Listed below are 15 point defects in crystals that contain oxygen together with their maximum atomic spin moment, change in volume per atom and maximum gap near the Fermi level, as calculated in Quantum ESPRESSO at the LDA level.

```
crystal	crystal structure	defect	max. spin moment of an atom (μB)	change in volume (%)	max. gap near the Fermi level (eV)
Si2CO6	C2	B-doped, cell of 36 atoms	0.125	1.633	6.23
Na2SO4	Fddd	25% V	0.140	3.144	3.99
ZrO2	P2_1/c	La-doped, cell of 24 atoms	0.139	4.511	3.73
BaSrCuBrO2	R3m	K-doped, cell of 24 atoms	0.150	-0.600	2.56
LaAlO3	R-3c	8.33% N	0.504	0.728	2.52
SbPO5	C2/c	N-doped, cell of 28 atoms	0.463	0.693	1.84
In2Si2O7	C2/m	7.14% N	0.442	0.921	1.70
Zr2SiGeO8	I-4	V-doped, cell of 24 atoms	0.801	-3.216	1.67
ZrHf2TiO8	P-4m2	N-doped, cell of 24 atoms	0.471	0.611	1.57
AlGaIn2O6	P-6m2	N-doped, cell of 40 atoms	0.417	0.432	1.52
HfSn3O8	C2/m	N-doped, cell of 24 atoms	0.652	0.972	1.41
NbAlO4	Cmmm	N-doped, cell of 24 atoms	0.357	0.649	1.15
HfTi3O8	P2/m	12.5% N	0.517	1.577	0.99
Li7TaO6	R3	7.14% Ni	0.893	1.113	0.87
SnO2	rutile	12.5% N, +3% biaxial strain in the (001) plane	0.676	0.930	0.39
```

- The largest change in volume per atom in the table belongs to La-doped ZrO2, at 4.511 %, and the smallest to V-doped Zr2SiGeO8, at -3.216 %.
- In this table there is no clear relation between the change in volume per atom and the maximum atomic spin moment.
- The mean change in volume per atom is -0.221 % among the 3 crystals that contain silicon and 1.230 % among those that do not.